The table below lists the lattice parameter c, density, formation energy and volume per atom of 6 crystals of space group P6_322, all calculated with PBEsol in ABINIT 10.8.3.

| crystal | c (Å) | density (g/cm³) | formation energy (eV/atom) | volume per atom (Å³) |
|---|---|---|---|---|
| Y3O | 5.55 | 5.25 | -1.4588 | 22.4 |
| Zr3O | 5.16 | 6.91 | -1.4762 | 17.4 |
| Sc3O | 5.14 | 3.63 | -1.5238 | 17.3 |
| Mg3N | 5.12 | 2.24 | -0.2954 | 16.1 |
| V3N | 4.52 | 6.20 | -0.8135 | 11.2 |
| Ni3N | 4.24 | 8.31 | -0.0615 | 9.5 |

Across the table, the formation energy ranges from -1.5238 eV/atom for Sc3O to -0.0615 eV/atom for Ni3N. As a rule, though not in every case, the crystals with a larger volume per atom are those with a lower formation energy. A counterexample is Y3O, whose volume per atom (22.4 Å³) is larger than that of Sc3O (17.3 Å³) but whose formation energy (-1.4588 eV/atom) is higher than the value for Sc3O (-1.5238 eV/atom). Averaged over the 3 crystals that contain oxygen, the formation energy is -1.4863 eV/atom, whereas the remaining crystals average -0.3901 eV/atom.